### Crystals that contain calcium: band gaps

For 9 crystals that contain calcium, the band gaps given here were calculated with LDA, using GPAW 26.7.0. The calculations start from structures that had already been relaxed at the PBE level. No calculation enters the mean atomic mass, which is determined by the formula of each crystal. It is generally the case that LDA gives band gaps smaller than those measured.

| crystal | structure | band gap (eV) | mean atomic mass (u) |
|---|---|---|---|
| Ca2ZrTiO6 | I4/m | 2.797 | 31.5 |
| CaCN2 | R-3m | 3.260 | 20.0 |
| CaZrAl2O6 | R32 | 3.610 | 28.1 |
| CaTi2PbSO5 | Amm2 | 1.692 | 45.5 |
| Ca2ZnSn | Amm2 | 0.000 | 66.1 |
| CaHgPbSe3 | P-6 | 0.155 | 114.1 |
| Ca4Li2PbBi | R-3m | 0.000 | 73.8 |
| CaGa2As2 | R-3m | 0.000 | 65.9 |
| Ca2WN2 | C2/m | 0.000 | 58.4 |

The band gap and the mean atomic mass tend to move in opposite directions: where the band gap is larger, the mean atomic mass is mostly lower. The tendency does not hold for CaHgPbSe3 and CaGa2As2. With a band gap of 0.155 eV, CaHgPbSe3 exceeds CaGa2As2 (0.000 eV) in this respect, but its mean atomic mass of 114.1 u is higher than that of CaGa2As2, which is 65.9 u. A mean band gap of 2.700 eV is found for the 3 entries that contain oxygen, compared with 0.569 eV for the rest of the table.